## Band gap and mean nearest-neighbour distance calculated for crystals that contain carbon

Listed below are the band gap and mean nearest-neighbour distance of 7 crystals that contain carbon. The values were calculated with GPAW at the PBE+D3 level.

| crystal | band gap (eV) | mean nearest-neighbour distance (Å) |
|---|---|---|
| MgAlHC (P4/mmm) | 0.0 | 2.133 |
| SnC (NiAs type) | 0.0 | 2.415 |
| CeC (rock salt) | 0.0 | 2.576 |
| SiSnC2 (P-4m2) | 1.1 | 1.990 |
| SiC (zinc blende) | 1.4 | 1.894 |
| GeSiC2 (P-4m2) | 1.5 | 1.925 |
| CO2 (P6_222) | 6.2 | 1.395 |

In most cases, the mean nearest-neighbour distance is smaller where the band gap is larger. This tendency is not followed by GeSiC2 and SiC. Although the band gap of GeSiC2 is larger (1.5 eV against 1.4 eV), its mean nearest-neighbour distance of 1.925 Å is larger than the 1.894 Å of SiC.